## A table of maximum atomic spin moment, density of states near the Fermi level and Fermi velocity for crystals of four elements

Here we look at 11 crystals of four elements. For each one, the table gives the maximum atomic spin moment, density of states near the Fermi level and Fermi velocity, calculated with revTPSS using VASP. These calculations did not relax the structures themselves. The structures had already been relaxed with PBEsol.

\begin{tabular}{lrrrr}
\hline
crystal & structure & max. spin moment of an atom (μB) & DOS within 0.2 eV of the Fermi level (states/eV per atom) & mean Fermi velocity (×10⁵ m/s) \\
\hline
MnFeCoNi & Pmmm & 1.845 & 1.23 & 2.8 \\
MnCoNiGe & F-43m & 3.304 & 0.84 & 3.0 \\
MnFeNiPt & P4mm & 3.541 & 0.64 & 4.1 \\
MnInNiPt & F-43m & 3.710 & 0.58 & 5.6 \\
MnInNiPd & F-43m & 3.740 & 0.56 & 5.9 \\
FeCoNiPt & Pmmm & 2.906 & 0.55 & 4.4 \\
MnNiPdGe & F-43m & 3.633 & 0.53 & 5.2 \\
MnInNiAu & F-43m & 3.754 & 0.53 & 6.2 \\
MnCdCoSi & P4mm & 2.514 & 0.38 & 4.3 \\
ZrCrCN & P4/mmm & 2.514 & 0.35 & 3.9 \\
NbCrCN & R3m & 2.098 & 0.26 & 4.6 \\
\hline
\end{tabular}

As a rule, crystals with a larger maximum atomic spin moment also have a higher Fermi velocity, though the rule does not hold in every case. One exception is given by MnCoNiGe and NbCrCN, with values of maximum atomic spin moment of 3.304 μB and 2.098 μB and values of Fermi velocity of 3.0 ×10⁵ m/s and 4.6 ×10⁵ m/s. Here the crystal with the larger maximum atomic spin moment, MnCoNiGe, has the lower Fermi velocity.

The crystal with the largest maximum atomic spin moment is MnInNiAu (3.754 μB), and the one with the smallest maximum atomic spin moment is MnFeCoNi (1.845 μB). We can split the table into two groups. The 3 crystals that contain indium have an average maximum atomic spin moment of 3.735 μB, and the other crystals average 2.794 μB.